This table gives calculated electron affinity, band gap and ionisation energy for 7 films that contain gallium. The calculations used HSE06@PBE and were run in GPAW 26.7.0. Before these calculations, all structures had been relaxed using PBEsol.

| crystal | crystal structure | film | electron affinity (eV) | band gap (eV) | ionisation energy (eV) |
|---|---|---|---|---|---|
| GaAs(11-20) | wurtzite | 4.0 Å | 3.5 | 2.4 | 5.9 |
| YGaO3(001) | C2/m | 12.0 Å | 4.3 | 3.5 | 7.8 |
| AlGa2SbP2(11-20) | – | 8 Å, Sb at the surface | 3.9 | 1.5 | 5.4 |
| GaHO2(010) | Pnma | 7.4 Å | 3.7 | 4.3 | 8.0 |
| TaGaO4(110) | I4_1/amd | 4.5 Å | 5.0 | 4.2 | 9.2 |
| AlGaSbAs(11-20) | P3m1 | 4.2 Å | 3.5 | 2.2 | 5.7 |
| GaInN2(010) | Cm | 10.1 Å | 4.4 | 1.8 | 6.2 |

Across the table, the ionisation energy is usually higher where the band gap is larger. The tendency does not hold for GaAs(11-20) and GaInN2(010): GaAs(11-20) has the larger band gap of the two, 2.4 eV against 1.8 eV, but its ionisation energy, 5.9 eV, is lower than that of GaInN2(010), 6.2 eV. For the 3 crystals that contain oxygen, the mean band gap comes to 4.0 eV, whereas the other crystals average 2.0 eV. Values of the band gap extend from 4.3 eV in the case of GaHO2(010) to 1.5 eV in the case of AlGa2SbP2(11-20).